Density of states near the Fermi level, work function and mean nearest-neighbour distance computed for films that contain nickel

For 15 films that contain nickel, the table reports the density of states near the Fermi level, work function and mean nearest-neighbour distance, computed at the LDA level in CP2K.

| crystal | crystal structure | film | DOS within 0.2 eV of the Fermi level (states/eV per atom) | work function (eV) | mean nearest-neighbour distance (Å) |
|---|---|---|---|---|---|
| Ni2Cu3(001) | C2/m | 7.9 Å | 1.085 | 4.836 | 2.380 |
| NiTe(11-20) | NiAs type | 7.9 Å | 0.668 | 4.719 | 2.503 |
| Ni3Bi2As4(111) | – | 10 Å, Bi at the surface | 0.638 | 4.207 | 2.478 |
| Ni3Sb2As4(111) | – | 10 Å, Sb at the surface | 0.603 | 4.555 | 2.477 |
| Ni3Si2Ge(100) | – | 8 Å, Ge at the surface | 0.587 | 4.675 | 2.270 |
| Al4Ni3(001) | C2/m | 4.5 Å | 0.578 | 4.504 | 2.356 |
| TiNiSi4(11-20) | R-3m | 5.5 Å | 0.577 | 4.779 | 2.300 |
| AlNi3CuSn(001) | – | 13 Å, Al at the surface | 0.554 | 4.392 | 2.402 |
| NiTeSe(11-20) | P3m1 | 9.3 Å | 0.539 | 4.950 | 2.349 |
| NiSn(010) | Pnma | 9.5 Å | 0.535 | 4.742 | 2.474 |
| NiSb2(010) | Pnnm | 9.5 Å | 0.526 | 4.754 | 2.471 |
| CoNiSi4(100) | P4/nmm | 3.8 Å | 0.518 | 4.835 | 2.261 |
| Ni2AsP(11-20) | P-6m2 | 3.5 Å | 0.484 | 4.843 | 2.202 |
| NiS(11-20) | R3m | 18.8 Å | 0.430 | 5.217 | 2.174 |
| NiB(001) | Cmcm | 7.4 Å | 0.324 | 5.372 | 1.902 |

Crystals with a larger mean nearest-neighbour distance tend to have a smaller work function, although the relation is not strict. One case that departs from this is Ni2Cu3(001), whose mean nearest-neighbour distance of 2.380 Å exceeds the 2.270 Å of Ni3Si2Ge(100), while its work function of 4.836 eV is larger than the 4.675 eV of Ni3Si2Ge(100).

Of the crystals listed, NiB(001) has the largest work function (5.372 eV) and Ni3Bi2As4(111) the smallest (4.207 eV). The mean work function is 4.535 eV for the 3 crystals that contain arsenic and 4.815 eV for the rest of the table.